For this sheet I ran PBE calculations in ABINIT on 6 films with (110) faces. The table gives the resulting ionisation energy, minimum direct gap and electron affinity. Before these calculations, I relaxed the crystal structures with PBEsol.

\begin{tabular}{lrrrrr}
\hline
crystal & crystal structure & film & ionisation energy (eV) & minimum direct gap (eV) & electron affinity (eV) \\
\hline
AlP(110) & zinc blende & 9.7 Å & 5.723 & 1.29 & 4.73 \\
SiS2(110) & I-42d & 9.5 Å & 6.705 & 2.44 & 4.29 \\
Pb5TeSe4(110) & C2/m & 8.2 Å & 4.640 & 0.98 & 3.66 \\
TiC(110) & zinc blende & 14.9 Å & 3.516 & 0.32 & 3.36 \\
AlN(110) & zinc blende & 18.6 Å & 5.655 & 2.88 & 2.85 \\
RbH(110) & rock salt & 12.6 Å & 3.167 & 2.63 & 0.87 \\
\hline
\end{tabular}

Among these crystals, the electron affinity of AlP(110) is largest, at 4.73 eV, while that of RbH(110) is smallest, at 0.87 eV. Crystals with a larger electron affinity mostly have a higher ionisation energy as well. Not every pair follows this. For AlP(110) the electron affinity is 4.73 eV and for SiS2(110) it is 4.29 eV, so AlP(110) has the larger electron affinity, yet the ionisation energy of AlP(110), 5.723 eV, is lower than that of SiS2(110), 6.705 eV.